This update covers 10 crystals of space group C2/m, with the band gap and formation energy of each calculated with LDA in CP2K.

| crystal | band gap (eV) | formation energy (eV/atom) |
|---|---|---|
| ScGaO3 | 4.0 | −2.957 |
| Y2ScCu3O6 | 2.5 | −2.607 |
| Mg2Sn3O8 | 2.4 | −2.096 |
| ScIn3Cu4O8 | 0.7 | −1.614 |
| Bi4BrNO4 | 0.4 | −0.791 |
| Y6ScGaN8 | 0.2 | −1.899 |
| Sb4Te3Se3 | 0.0 | −0.151 |
| SiSnC | 0.0 | 0.516 |
| Sb2As2Te3Se3 | 0.0 | −0.064 |
| AlGaInTe3 | 0.0 | −0.278 |

For the 5 crystals that contain oxygen, the band gap comes to 2.0 eV on average, against 0.0 eV for the remaining ones. On the whole, the band gap goes down as the formation energy goes up, although some crystals may not fit the trend. Compare ScIn3Cu4O8 with Y6ScGaN8. The formation energy is higher for ScIn3Cu4O8 (−1.614 eV/atom against −1.899 eV/atom), but the band gap of ScIn3Cu4O8 is larger (0.7 eV against 0.2 eV).